**Crystals that contain praseodymium, calculated density and mean nearest-neighbour distance**

For 7 crystals that contain praseodymium, density and mean nearest-neighbour distance were calculated with r2SCAN using the unnamed code and are tabulated below. The mean atomic mass column comes from the formula alone.

```
crystal             density (g/cm³)  mean atomic mass (u)  mean nearest-neighbour distance (Å)
BaLiPrTeO6 (F-43m)              6.7                  50.9                                2.110
PrYH6 (P4/mmm)                  5.3                  29.5                                2.269
CePrH6 (P4/mmm)                 6.0                  35.9                                2.340
PrO2 (fluorite)                 7.3                  57.6                                2.341
Pr3GaC (Pm-3m)                  6.6                 100.9                                2.725
Pr3AlC (Pm-3m)                  5.9                  92.3                                2.740
Pr3CdC (Pm-3m)                  6.7                 109.4                                2.777
```

Mean atomic mass and mean nearest-neighbour distance tend to rise together. Compared with PrYH6, BaLiPrTeO6 has the higher mean atomic mass (50.9 u against 29.5 u), yet its mean nearest-neighbour distance of 2.110 Å is smaller than the 2.269 Å of PrYH6. The mean nearest-neighbour distance ranges from 2.110 Å for BaLiPrTeO6 to 2.777 Å for Pr3CdC.